### Computed longitudinal speed of sound and Young's modulus for crystals that contain nickel

The entries in the table are the longitudinal speed of sound and Young's modulus of 13 crystals that contain nickel, computed with EAM in LAMMPS.

```
crystal        structure  longitudinal speed of sound (km/s)  Young's modulus (GPa)
Fe2Ni5              R-3m                                 5.7                 202.01
Ni7Pd              Fm-3m                                 5.4                 198.21
Fe2Ni3Pd2Pt         Pmm2                                 4.5                 142.61
Fe2Co6Ni6PdPt      I-42m                                 5.0                 162.89
FeNiAu2           P4/mmm                                 3.7                 110.38
Fe3CoNi5Pd3         Pmm2                                 4.8                 140.22
Fe2CoNi2          I4/mmm                                 5.1                 149.19
Co2Ni2Cu            R-3m                                 5.4                 187.21
FeCo3Ni3Pd         P-4m2                                 5.1                 157.10
Fe8Ni3Cu           P-3m1                                 4.7                 105.83
Fe2Ni9Pt           P-3m1                                 5.2                 192.73
Fe9Ni              P-6m2                                 4.3                  78.76
Ni2PdPt             P4mm                                 4.4                 156.92
```

As a rule, though not always, a crystal with a higher longitudinal speed of sound also has a higher Young's modulus. The trend does not hold for Fe3CoNi5Pd3 and Ni2PdPt. With 4.8 km/s, Fe3CoNi5Pd3 has the higher longitudinal speed of sound (against 4.4 km/s for Ni2PdPt), but its Young's modulus is lower: 140.22 GPa against 156.92 GPa.